For 10 crystals that contain titanium, the maximum atomic spin moment and volume per atom were calculated with PBE, using VASP. The results are collected in the table that follows. Mean atomic masses follow from the chemical formulas and are therefore not computed quantities.

```
crystal     structure  mean atomic mass (u)  max. spin moment of an atom (μB)  volume per atom (Å³)
Ti10Co3Sb3      P-62m                  63.8                               0.0                 16.55
Ti4Co4Si7      I4/mmm                  41.6                               0.0                 12.84
TiV2AlC2     P6_3/mmc                  33.5                               0.0                 11.50
Ba2TiVS6        P-3m1                  56.6                               0.2                 22.58
TiAl2GaAs4      P-4m2                  58.9                               0.8                 23.98
Ti4Fe4Si7      I4/mmm                  40.8                               1.0                 13.00
Mg7Ti           Fm-3m                  27.3                               1.1                 21.90
ZrTiMn4         P-3m1                  59.8                               1.3                 13.51
YTiCo11          Imm2                  60.4                               1.6                 12.45
TiMnAl           Amm2                  43.3                               1.7                 14.25
```

Although their mean atomic masses are almost equal (41.6 u for Ti4Co4Si7, 40.8 u for Ti4Fe4Si7), the two differ markedly in maximum atomic spin moment, at 0.0 μB and 1.0 μB. Within this set, mean atomic mass and maximum atomic spin moment vary without an evident link.